For each of 7 point defects in crystals that contain selenium, the table shows the distance to the site's neighbours and maximum gap near the Fermi level. These figures were computed with MS2, using GPAW 26.7.0.

```
crystal     crystal structure                      defect  mean distance to neighbours (Å)  max. gap near the Fermi level (eV)
Zn4CdSe2S3                R3m  Br-doped, cell of 30 atoms                           2.6842                                1.58
Zn4SeS3                    Pm                      25% In                           2.6426                                0.79
ZnSe                 wurtzite                      25% As                           2.4615                                0.69
Bi2SeO2                I4/mmm                      25% Pb                           2.4051                                0.66
Zn2TeSe                  P3m1                      25% Al                           2.5714                                0.60
GeSe                        –               25% Tl, sheet                           2.8756                                0.50
Cd4Te2SeS                Pmm2                      25% Ag                           2.6551                                0.40
```

GeSe with 25% Tl has the largest distance to the site's neighbours in the table, 2.8756 Å. The smallest distance to the site's neighbours belongs to Bi2SeO2 with 25% Pb, at 2.4051 Å. Sorted by maximum gap near the Fermi level, the crystals show no orderly pattern in their distances to the site's neighbours.